Minimum direct gap, electron affinity and ionisation energy in a set of films with (100) faces

Listed here are 11 films with (100) faces with their minimum direct gap, electron affinity and ionisation energy, calculated at the PBE0@PBE level using GPAW. All structures had first been relaxed using LDA.

| crystal | crystal structure | film | minimum direct gap (eV) | electron affinity (eV) | ionisation energy (eV) |
|---|---|---|---|---|---|
| HfO2(100) | P4_2/nmc | 8.8 Å | 5.6 | 0.955 | 6.592 |
| ZrHfO4(100) | Pmmn | 3.5 Å | 6.3 | 1.297 | 7.533 |
| LiAgS(100) | Cmcm | 6.8 Å | 3.9 | 2.337 | 6.077 |
| CO2(100) | P4_12_12 | 9.9 Å | 7.3 | 2.527 | 9.810 |
| Li2Bi2Se3S(100) | Imm2 | 5.6 Å | 2.2 | 3.341 | 5.563 |
| Al2InAs3(100) | I-4m2 | 8.2 Å | 2.8 | 3.550 | 5.899 |
| InHO2(100) | Pmn2_1 | 9.8 Å | 4.3 | 3.882 | 8.172 |
| Ga2InAs3(100) | Imm2 | 6.1 Å | 2.0 | 4.153 | 5.666 |
| IrSbS(100) | Pmn2_1 | 3.8 Å | 1.5 | 4.224 | 5.624 |
| SiGeO4(100) | P-42_1m | 8.5 Å | 5.8 | 4.357 | 10.190 |
| HfGeO4(100) | Cmmm | 6.5 Å | 4.3 | 5.402 | 9.742 |

At 7.3 eV, the minimum direct gap of CO2(100) is the largest in the set. The smallest minimum direct gap belongs to IrSbS(100), with 1.5 eV. A higher ionisation energy usually goes together with a larger minimum direct gap in this table. The tendency does not hold for HfGeO4(100) and ZrHfO4(100). The ionisation energy is 9.742 eV for HfGeO4(100) and 7.533 eV for ZrHfO4(100), so it is higher for HfGeO4(100), whereas the minimum direct gap of HfGeO4(100) (4.3 eV) is smaller than that of ZrHfO4(100) (6.3 eV). Crystals that contain oxygen, of which there are 6, average 5.6 eV in minimum direct gap, while the others average 2.5 eV. CO2(100) and HfGeO4(100) are almost alike in ionisation energy, at 9.810 eV and 9.742 eV, while their minimum direct gap differs clearly, being 7.3 eV for CO2(100) and 4.3 eV for HfGeO4(100).